### Crystals that contain sulfur: mean nearest-neighbour distance and formation energy

The mean nearest-neighbour distance and formation energy given here for 9 crystals that contain sulfur are computed values. They come from MACE-MPA-0 calculations carried out with MACE 0.3.16. The mean atomic mass in the table comes from the formula alone. No calculation was needed for it.

| crystal | mean nearest-neighbour distance (Å) | formation energy (eV/atom) | mean atomic mass (u) |
|---|---|---|---|
| SrLi2Ta2S7 (I4/mmm) | 2.501 | -1.137 | 57.3 |
| Cs2Pd2PtS4 (Fmmm) | 2.645 | -0.780 | 89.1 |
| CsS2O6 (R-3m) | 1.851 | -0.719 | 32.6 |
| ZrSO (P4/nmm) | 2.383 | -2.512 | 46.4 |
| Zn2CdSe2S (P1) | 2.456 | -0.699 | 72.2 |
| Na3SbS4 (P-42_1c) | 2.589 | -0.780 | 39.9 |
| TiZnCu2S4 (I-42m) | 2.322 | -0.748 | 46.1 |
| Cu2ZnSnS4 (Pmn2_1) | 2.337 | -0.458 | 54.9 |
| TlSbS3 (Pnma) | 2.632 | -0.138 | 84.5 |

Of all crystals listed, Cs2Pd2PtS4 has the largest mean nearest-neighbour distance (2.645 Å). CsS2O6 has the smallest mean nearest-neighbour distance (1.851 Å). There is a tendency for mean nearest-neighbour distance and mean atomic mass to move in the same direction. Crystals with a larger mean nearest-neighbour distance mostly show a higher mean atomic mass. The trend does not hold for Na3SbS4 and Cu2ZnSnS4. Na3SbS4 has a larger mean nearest-neighbour distance than Cu2ZnSnS4 (2.589 Å and 2.337 Å). Its mean atomic mass of 39.9 u is still lower than the 54.9 u of Cu2ZnSnS4.